Using the unnamed code with r2SCAN+D3(BJ), the band gap, effective electron mass and effective hole mass were calculated for 13 crystals of four elements, and the results are gathered in the table. We used crystal structures relaxed earlier with r2SCAN.

| crystal | band gap (eV) | electron mass (mₑ) | hole mass (mₑ) |
|---|---|---|---|
| MgZn2Cd2Te5 (R3m) | 1.296 | 0.1 | 0.31 |
| AlGa3P2N2 (Cm) | 0.717 | 0.2 | 0.46 |
| Cs2Sn2Br5Cl (Pmc2_1) | 2.840 | 0.7 | 1.35 |
| GaCuSiSe4 (I-4) | 1.881 | 0.2 | 0.46 |
| GaAuSiSe4 (I-4) | 1.498 | 0.2 | 1.32 |
| KScZr2O6 (Amm2) | 3.942 | 1.6 | 1.80 |
| Th4SeS3O4 (I4mm) | 1.458 | 0.5 | 0.43 |
| Ga3In4AsP6 (Cm) | 1.206 | 0.1 | 0.18 |
| Bi4AsIO4 (C2/m) | 0.549 | 0.2 | 0.22 |
| La3Ti2N3O4 (I-4m2) | 1.390 | 0.5 | 0.63 |
| Mg2Cd2Te3S (Cm) | 1.661 | 0.2 | 0.39 |
| Zn2Cd3Se2S3 (R3m) | 1.213 | 0.1 | 0.42 |
| KScTi2O6 (Amm2) | 2.873 | 3.0 | 1.61 |

The largest band gap in the table belongs to KScZr2O6 (3.942 eV), and the smallest to Bi4AsIO4 (0.549 eV). There is a general trend for the band gap to be larger where the effective hole mass is larger. Still, there are departures from the trend, such as AlGa3P2N2 and Mg2Cd2Te3S. Here AlGa3P2N2 has the larger effective hole mass, at 0.46 mₑ against 0.39 mₑ, while its band gap is smaller, at 0.717 eV against 1.661 eV.